The following table holds the minimum optical phonon frequency and longitudinal speed of sound of 15 crystals of space group Pmmm. The values come from calculations in SevenNet 0.13.0 with SevenNet-0.

```
crystal     min. optical phonon at Γ (cm⁻¹)  longitudinal speed of sound (km/s)
SiGe2SnO8                            105.31                               7.972
Ni3Pd                                100.35                               5.291
Fe2Ni5Pd                              98.61                               5.078
Mn2PdPt                               96.98                               4.432
MnCoNi5Cu                             94.78                               4.950
Fe2NiPt                               83.49                               4.149
TaNbW2                                71.45                               4.463
TiTaAl2                               69.36                               4.984
CoNiPd4Sn2                            64.51                               4.496
MnNiPtRu                              63.12                               4.691
Mn2ZnAl4Ni                            59.19                               5.917
NiAgPd4Sn2                            54.85                               4.094
NiPt3S4                               44.15                               4.061
ZrGeO4                               -59.16                               7.499
HfTi2NbO8                            -68.35                               7.337
```

The longitudinal speed of sound is highest for SiGe2SnO8, at 7.972 km/s, and lowest for NiPt3S4, at 4.061 km/s. The minimum optical phonon frequency and the longitudinal speed of sound appear unrelated in these data. For the 3 crystals that contain oxygen, the mean longitudinal speed of sound is 7.603 km/s. The remaining entries average 4.717 km/s. The table lists phonon frequencies, with imaginary frequencies entered as negative numbers. Any negative entry means the structure is not stable in this arrangement. The calculations say nothing about whether every crystal here can be made. Some have so far existed only on paper.